**Numerical experiment: density and volume per atom of crystals of two elements**

The following table gives the density and volume per atom of 12 crystals of two elements. The values are results of MS-B86bl calculations carried out in VASP. The mean atomic mass is fixed by the composition and is not an outcome of the calculations.

| crystal | structure | mean atomic mass (u) | density (g/cm³) | volume per atom (Å³) |
|---|---|---|---|---|
| MgTe | rock salt | 76 | 4.7 | 26.7 |
| BaSe | CsCl type | 108 | 5.6 | 32.2 |
| CdTe | R3m | 120 | 5.6 | 35.6 |
| CdTe | zinc blende | 120 | 5.6 | 35.6 |
| GaAs | rock salt | 72 | 6.4 | 18.7 |
| RuO2 | rutile | 44 | 7.0 | 10.6 |
| In2Cu | I4/mcm | 98 | 8.3 | 19.5 |
| TiTa | P4/mmm | 114 | 10.8 | 17.5 |
| TaFe3 | Cu3Au type | 87 | 11.9 | 12.2 |
| NiAu | R-3m | 128 | 14.9 | 14.3 |
| AgPt | P4/nmm | 151 | 15.9 | 15.9 |
| TiIr7 | Fm-3m | 174 | 20.6 | 14.0 |

On the whole, the volume per atom is smaller where the density is higher. A departure from this is found for AgPt and RuO2. Although the density of AgPt is higher (15.9 g/cm³ versus 7.0 g/cm³), its volume per atom is larger (15.9 Å³ versus 10.6 Å³). The mean atomic mass of AgPt is 151 u, while that of RuO2 is 44 u. This difference outweighs the larger volume per atom of AgPt and makes it the denser crystal. Another exception is found for CdTe (R3m) and MgTe. The density of CdTe (R3m) (5.6 g/cm³) is higher than that of MgTe (4.7 g/cm³), whereas the volume per atom of CdTe (R3m), at 35.6 Å³, is larger than the 26.7 Å³ obtained for MgTe. Because the atoms of CdTe (R3m) are heavier on average than those of MgTe, at 120 u compared with 76 u, CdTe (R3m) is the denser of the two in spite of its larger volume per atom. The density ranges from 4.7 g/cm³ for MgTe to 20.6 g/cm³ for TiIr7. Dividing the table by whether the crystals contain tellurium gives a mean density of 5.3 g/cm³ for the 3 that do and 11.3 g/cm³ for those that do not.